For 13 crystals of two elements, we calculated the band gap and bulk modulus with r2SCAN+rVV10, running the unnamed code. Here is what came out. We did not calculate the mean atomic mass. It is simply worked out from the formula.

```
crystal     structure  band gap (eV)  mean atomic mass (u)  bulk modulus (GPa)
CoSb        NiAs type           0.00                 90.35                 150
ZrN         rock salt           0.00                 52.62                 267
NiSi2        fluorite           0.00                 38.29                 165
CoSb3    skutterudite           0.48                106.05                  96
Be2C     antifluorite           1.50                 10.01                 208
K2O      antifluorite           2.22                 31.40                  34
GeO2           rutile           2.57                 34.88                 252
Na2O     antifluorite           2.61                 20.66                  54
Na2Te    antifluorite           2.64                 57.86                  22
TlF              Pbcm           3.16                111.69                  21
ZnF2           rutile           4.22                 34.46                 121
LiI         rock salt           4.96                 66.92                  23
NaBr        rock salt           4.99                 51.45                  24
```

As a rough rule here, the higher the bulk modulus, the smaller the band gap. GeO2 and CoSb go against this. The bulk modulus of GeO2 is higher (252 GPa versus 150 GPa), but its band gap, 2.57 eV, is larger than the 0.00 eV of CoSb. None of the other crystals reaches the bulk modulus of ZrN, which is 267 GPa, and none goes below that of TlF, which is 21 GPa.